# The density of states near the Fermi level and net spin moment per atom of films that contain rhodium

The table below lists the calculated density of states near the Fermi level and net spin moment per atom of 20 films that contain rhodium. All values were obtained with PBEsol in VASP.

```json
[
  {"crystal": "Mn2Fe3Rh5(110)", "crystal structure": "–", "film": "10 Å, Mn at the surface", "DOS within 0.2 eV of the Fermi level (states/eV per atom)": 1.0, "net moment per atom (μB)": 2.182},
  {"crystal": "Co4Rh(010)", "crystal structure": "Immm", "film": "3.5 Å", "DOS within 0.2 eV of the Fermi level (states/eV per atom)": 1.4, "net moment per atom (μB)": 1.663},
  {"crystal": "AlFe2Rh(110)", "crystal structure": "–", "film": "8 Å, Rh at the surface", "DOS within 0.2 eV of the Fermi level (states/eV per atom)": 1.1, "net moment per atom (μB)": 1.413},
  {"crystal": "In2Fe3Rh5(110)", "crystal structure": "–", "film": "10 Å, In at the surface", "DOS within 0.2 eV of the Fermi level (states/eV per atom)": 0.7, "net moment per atom (μB)": 1.294},
  {"crystal": "Co2Rh(10-10)", "crystal structure": "P-3m1", "film": "4.5 Å", "DOS within 0.2 eV of the Fermi level (states/eV per atom)": 1.5, "net moment per atom (μB)": 1.290},
  {"crystal": "FeRh2(110)", "crystal structure": "–", "film": "8 Å, Fe at the surface", "DOS within 0.2 eV of the Fermi level (states/eV per atom)": 1.3, "net moment per atom (μB)": 1.203},
  {"crystal": "Zr2Fe3Rh5(110)", "crystal structure": "–", "film": "10 Å, Zr at the surface", "DOS within 0.2 eV of the Fermi level (states/eV per atom)": 1.0, "net moment per atom (μB)": 1.145},
  {"crystal": "CoRh(001)", "crystal structure": "P2/m", "film": "6.3 Å", "DOS within 0.2 eV of the Fermi level (states/eV per atom)": 1.5, "net moment per atom (μB)": 1.102},
  {"crystal": "FePdRh2(110)", "crystal structure": "–", "film": "8 Å, Fe at the surface", "DOS within 0.2 eV of the Fermi level (states/eV per atom)": 1.4, "net moment per atom (μB)": 1.092},
  {"crystal": "TiMnRh2(110)", "crystal structure": "–", "film": "8 Å, Ti at the surface", "DOS within 0.2 eV of the Fermi level (states/eV per atom)": 0.7, "net moment per atom (μB)": 0.985},
  {"crystal": "AlCo2Rh(110)", "crystal structure": "Pmmm", "film": "8.4 Å", "DOS within 0.2 eV of the Fermi level (states/eV per atom)": 1.2, "net moment per atom (μB)": 0.797},
  {"crystal": "Co2Rh2Ru(110)", "crystal structure": "I4/mmm", "film": "5.6 Å", "DOS within 0.2 eV of the Fermi level (states/eV per atom)": 1.5, "net moment per atom (μB)": 0.721},
  {"crystal": "CoNi2Cu2Rh(100)", "crystal structure": "–", "film": "12 Å, Rh at the surface", "DOS within 0.2 eV of the Fermi level (states/eV per atom)": 1.1, "net moment per atom (μB)": 0.476},
  {"crystal": "NiRh2(110)", "crystal structure": "–", "film": "8 Å, Ni at the surface", "DOS within 0.2 eV of the Fermi level (states/eV per atom)": 1.7, "net moment per atom (μB)": 0.390},
  {"crystal": "Nb3V2Rh5(101)", "crystal structure": "–", "film": "11 Å, V at the surface", "DOS within 0.2 eV of the Fermi level (states/eV per atom)": 1.0, "net moment per atom (μB)": 0.281},
  {"crystal": "Ni2Rh3(111)", "crystal structure": "–", "film": "11 Å, Ni at the surface", "DOS within 0.2 eV of the Fermi level (states/eV per atom)": 1.8, "net moment per atom (μB)": 0.273},
  {"crystal": "Ti5Al3Rh2(110)", "crystal structure": "–", "film": "10 Å, Rh at the surface", "DOS within 0.2 eV of the Fermi level (states/eV per atom)": 1.0, "net moment per atom (μB)": 0.261},
  {"crystal": "Ti3Mn3Rh3SiGe2(110)", "crystal structure": "–", "film": "13 Å, Si at the surface", "DOS within 0.2 eV of the Fermi level (states/eV per atom)": 0.5, "net moment per atom (μB)": 0.195},
  {"crystal": "NiRh4(110)", "crystal structure": "–", "film": "13 Å, Ni at the surface", "DOS within 0.2 eV of the Fermi level (states/eV per atom)": 1.5, "net moment per atom (μB)": 0.121},
  {"crystal": "VNi3Rh5(100)", "crystal structure": "–", "film": "8 Å, Ni at the surface", "DOS within 0.2 eV of the Fermi level (states/eV per atom)": 1.5, "net moment per atom (μB)": 0.107}
]
```

The spread in net spin moment per atom is bounded by VNi3Rh5(100), at 0.107 μB, and Mn2Fe3Rh5(110), at 2.182 μB. In this table, the density of states near the Fermi level and the net spin moment per atom show no clear relation to each other. For the 6 members of the table that contain iron, the mean net spin moment per atom comes to 1.388 μB. The other crystals reach a mean of 0.619 μB.